Calculated with PBE in the unnamed code, the band gap and volume per atom of 14 crystals that contain chlorine are collected in the table below. Unlike the other columns, the mean atomic mass follows directly from the formula.

\begin{tabular}{lrrrr}
\hline
crystal & structure & band gap (eV) & mean atomic mass (u) & volume per atom (Å³) \\
\hline
VNCl & Cmmm & 0.000 & 33.5 & 13.84 \\
Ca3Cu2Cl2O4 & I4/mmm & 0.000 & 34.7 & 15.07 \\
Li2AuCl3 & P-3m1 & 1.372 & 52.9 & 19.00 \\
Li2BrCl & R-3m & 5.004 & 32.3 & 19.00 \\
ScTaP2Cl2 & R-3m & 0.000 & 59.8 & 19.04 \\
PbSbClO2 & Cmcm & 1.976 & 79.3 & 19.71 \\
Zr2Pb2N3Cl3 & Pmm2 & 0.000 & 74.5 & 21.14 \\
GdTaP2Cl2 & R-3m & 0.000 & 78.5 & 22.03 \\
Na4MgTe2BrCl & I4mm & 0.575 & 54.1 & 27.64 \\
Cd2BrCl3 & P-6m2 & 0.955 & 68.5 & 31.84 \\
In2BrCl & Amm2 & 1.280 & 86.2 & 32.85 \\
CsAgAuCl3 & Ama2 & 2.012 & 90.7 & 34.96 \\
PbBrCl & Cmmm & 2.672 & 107.5 & 37.03 \\
Cs2Pb2I3Cl3 & P-4m2 & 1.891 & 116.7 & 45.56 \\
\hline
\end{tabular}

Cs2Pb2I3Cl3 has the largest volume per atom, 45.56 Å³, while VNCl has the smallest, 13.84 Å³. Crystals with a larger volume per atom mostly have a higher mean atomic mass as well. The tendency fails for Na4MgTe2BrCl and PbSbClO2. Although Na4MgTe2BrCl has the larger volume per atom, 27.64 Å³ against 19.71 Å³, its mean atomic mass of 54.1 u is lower than the 79.3 u of PbSbClO2.